The band gaps of 16 crystals that contain fluorine are given below. These values come from calculations with r2SCAN+D3(BJ) in GPAW 26.7.0. All crystal structures had been optimized with PBEsol before the calculations. The mean atomic mass is not a calculated result. It follows directly from the chemical formula.

| crystal | band gap (eV) | mean atomic mass (u) |
|---|---|---|
| LiMgAlF6 (P312) | 8.8 | 19.1 |
| SrLiAlF6 (P312) | 8.3 | 26.2 |
| BaLiF3 (cubic perovskite) | 7.4 | 40.3 |
| K2GeF6 (P-3m1) | 7.0 | 29.4 |
| KF (rock salt) | 6.9 | 29.0 |
| LiZnAlF6 (P312) | 6.6 | 23.7 |
| CsRbF2 (P4/mmm) | 6.0 | 64.1 |
| K4Br3F (Pm-3m) | 5.1 | 51.9 |
| Rb4IF3 (Pm-3m) | 4.9 | 65.7 |
| CsBrF6 (R-3) | 4.3 | 40.9 |
| CsBiF6 (R-3) | 4.0 | 57.0 |
| K2HgCl2F2 (I4/mmm) | 2.5 | 55.4 |
| Ag5Br4F (I4/mmm) | 0.5 | 87.8 |
| Au5Br4F (I4/mmm) | 0.0 | 132.3 |
| CuF2 (P2_1/c) | 0.0 | 33.8 |
| Cu5Br4F (I4/mmm) | 0.0 | 65.6 |

There is a general trend between the band gap and the mean atomic mass. It is not strict, but a larger band gap mostly means a lower mean atomic mass. An exception to the trend: CsRbF2 has a larger band gap than CuF2 (6.0 eV against 0.0 eV), but a higher mean atomic mass (64.1 u against 33.8 u). Some crystals here contain lithium, namely 4 of them. Their band gap averages 7.8 eV. The rest average 3.4 eV.